## Fermi velocity and density of states near the Fermi level computed for crystals of two elements

Listed below are 9 crystals of two elements together with their Fermi velocity and density of states near the Fermi level. All values were obtained from LDA calculations performed in Quantum ESPRESSO. Structural relaxation was carried out separately, with PBE, before the properties were computed.

```
crystal     structure  mean Fermi velocity (×10⁵ m/s)  DOS within 0.2 eV of the Fermi level (states/eV per atom)
NiPt           P4/mmm                             3.1                                                      1.625
AlNi             R-3m                             6.4                                                      0.395
WMo2             Fmmm                             7.6                                                      0.558
TiAs      zinc blende                             2.5                                                      1.138
CuS          P4_2/mmc                             6.3                                                      0.389
AlW           WC type                             6.2                                                      0.621
BaSb2            Cmmm                             4.6                                                      0.550
Ir2P     antifluorite                             9.7                                                      0.310
Al2Pt    antifluorite                             9.9                                                      0.397
```

Of the crystals listed, NiPt has the highest density of states near the Fermi level (1.625 states/eV per atom) and Ir2P the lowest (0.310 states/eV per atom). A higher Fermi velocity goes, for most of the crystals, with a lower density of states near the Fermi level. One case that departs from this is WMo2, whose Fermi velocity of 7.6 ×10⁵ m/s exceeds the 6.3 ×10⁵ m/s of CuS, while its density of states near the Fermi level of 0.558 states/eV per atom is higher than the 0.389 states/eV per atom of CuS.